**Calculated maximum atomic spin moment and density of states near the Fermi level for crystals that contain iron**

The table below lists the maximum atomic spin moment and density of states near the Fermi level of 12 crystals that contain iron, calculated with revTPSS in VASP. The geometries used were taken from prior relaxations with PBEsol. Unlike the other columns, the mean atomic mass came directly from the composition.

| crystal | max. spin moment of an atom (μB) | mean atomic mass (u) | DOS within 0.2 eV of the Fermi level (states/eV per atom) |
|---|---|---|---|
| FePt (CsCl type) | 3.02 | 125.5 | 1.2 |
| Fe2NiPt2 (I4mm) | 2.82 | 112.1 | 0.8 |
| FeNiPd2 (P2/m) | 3.08 | 81.8 | 0.9 |
| FeCoNi3Pd3 (P-4m2) | 3.05 | 76.3 | 1.0 |
| Fe3Ni3Sn2 (P-6m2) | 2.31 | 72.6 | 0.8 |
| Fe2NiPd (P4/mmm) | 2.79 | 69.2 | 0.6 |
| Fe3Cu3Se4 (Cm) | 2.40 | 67.4 | 0.7 |
| BiFeO3 (R3m) | 3.00 | 62.6 | 0.5 |
| Fe3Ge (P6_3/mmc) | 2.17 | 60.0 | 0.5 |
| Fe3Ni (Cu3Au type) | 2.11 | 56.6 | 1.3 |
| Fe2NiSi (F-43m) | 2.60 | 49.6 | 0.8 |
| ScFeO3 (R3m) | 2.29 | 29.8 | 0.5 |

The maximum atomic spin moment was largest for FeNiPd2 (3.08 μB) and smallest for Fe3Ni (2.11 μB). In most cases, the crystals with the higher mean atomic mass also showed the larger maximum atomic spin moment. Against the tendency, Fe3Ni3Sn2 shows a higher mean atomic mass than BiFeO3 (72.6 u vs. 62.6 u), while its maximum atomic spin moment is smaller (2.31 μB vs. 3.00 μB). The mean maximum atomic spin moment was 2.97 μB among the 3 crystals that contain palladium and 2.52 μB among the rest.